### A table of substitution energy, change in volume per atom and distance to the site's neighbours for selenium-doped crystals

This table collects calculated substitution energy, change in volume per atom and distance to the site's neighbours for 11 selenium-doped crystals, obtained with MACE-MPA-0 in MACE 0.3.16.

| crystal | crystal structure | defect | substitution energy (eV) | change in volume (%) | mean distance to neighbours (Å) |
|---|---|---|---|---|---|
| ZrSiO4 | I4_1/amd | Se-doped, cell of 48 atoms | 6.2 | 2.96 | 2.106 |
| Si2GeN4 | Cc | Se-doped, cell of 28 atoms | 3.5 | 6.46 | 2.261 |
| BaRuO3 | R-3m | Se-doped, cell of 30 atoms | 3.4 | 5.63 | 2.384 |
| LiTaO3 | R3c | Se-doped, cell of 40 atoms | 6.2 | 5.73 | 2.454 |
| Ca2Ta2O7 | Fd-3m | Se-doped, cell of 44 atoms | 6.3 | 3.55 | 2.456 |
| CuSi2P3 | P3m1 | Se-doped, cell of 24 atoms | 0.8 | 2.41 | 2.538 |
| HfSiO | P4/nmm | Se-doped, cell of 24 atoms | 4.5 | 8.10 | 2.603 |
| CaZrS3 | Pnma | Se-doped, cell of 40 atoms | 0.3 | 0.59 | 2.692 |
| K2Mg2SbAs | C2/c | Se-doped, cell of 24 atoms | -1.0 | 0.00 | 2.808 |
| NaBr | rock salt | Se-doped, cell of 32 atoms | 2.4 | 2.65 | 2.885 |
| Sr2H3I | P-3m1 | Se-doped, cell of 24 atoms | -0.1 | -1.41 | 3.705 |

Crystals with a higher substitution energy mostly have a smaller distance to the site's neighbours. The tendency does not hold for Se-doped Ca2Ta2O7 and Se-doped Si2GeN4. Although the substitution energy of Se-doped Ca2Ta2O7 is higher (6.3 eV against 3.5 eV), its distance to the site's neighbours is larger (2.456 Å against 2.261 Å). Grouping the crystals shows that the 5 which contain oxygen reach a mean distance to the site's neighbours of 2.401 Å, against 2.815 Å for the others.

The defects are neutral, and their energies are given for atoms exchanged with the pure elements.